**Crystals of space group C2: effective hole mass and band gap**

The table lists the effective hole mass and band gap of 11 crystals of space group C2, all calculated with WC in SIESTA.

```
crystal,hole mass (mₑ),band gap (eV)
ScInSi2O7,2.30,3.43
ScInGe2O7,1.34,2.65
SnC2O6,2.28,2.38
Si3Se2O4,1.28,2.37
MgGa2Te2Se2,0.25,1.40
Ti3Se2O4,1.52,1.38
Ge3SnSe8,0.37,1.05
GeSn3Se8,0.34,0.89
Zr2HfTiS6O2,0.68,0.56
Zr2HfTiS4O4,0.32,0.56
Al3GaOs2,0.19,0.45
```

On the whole, the band gap is larger where the effective hole mass is larger. An exception is Zr2HfTiS6O2: its effective hole mass is larger than that of MgGa2Te2Se2 (0.68 mₑ against 0.25 mₑ), yet its band gap is smaller (0.56 eV against 1.40 eV). The largest band gap belongs to ScInSi2O7 (3.43 eV) and the smallest to Al3GaOs2 (0.45 eV). The 3 crystals that contain titanium have a mean band gap of 0.83 eV, the remainder one of 1.83 eV.